## Sheets that contain tin: layer spacing, energy above the bulk and band gap

This section treats 6 sheets that contain tin. The table gives their layer spacing, energy above the bulk and band gap, each computed with PBE+D3(BJ) in VASP 6.6.1.

\begin{tabular}{lrrrr}
\hline
crystal & form & layer spacing (Å) & energy above the bulk (J/m²) & band gap (eV) \\
\hline
WMo2SnTe8 & 2 layers & 13.868 & 0.59 & 0.000 \\
TiSnF8 & 2 layers & 4.127 & 0.29 & 3.712 \\
Sn3PbO4 & 3 layers & 4.913 & 0.61 & 0.496 \\
ZrSn2Se6 & 2 layers & 6.083 & 0.39 & 0.206 \\
PtSn2Se4S2 & 2 layers & 5.748 & 0.41 & 0.742 \\
Pt4SnSe10 & 2 layers & 5.195 & 0.58 & 0.331 \\
\hline
\end{tabular}

Among these crystals, WMo2SnTe8 has the largest layer spacing, 13.868 Å, and TiSnF8 the smallest, 4.127 Å. As a rule, though not without exception, the crystals with the larger layer spacing show the smaller band gap. One exception concerns PtSn2Se4S2 and Sn3PbO4: PtSn2Se4S2 has the larger layer spacing, 5.748 Å compared with 4.913 Å, but its band gap, 0.742 eV, is larger than the 0.496 eV of Sn3PbO4.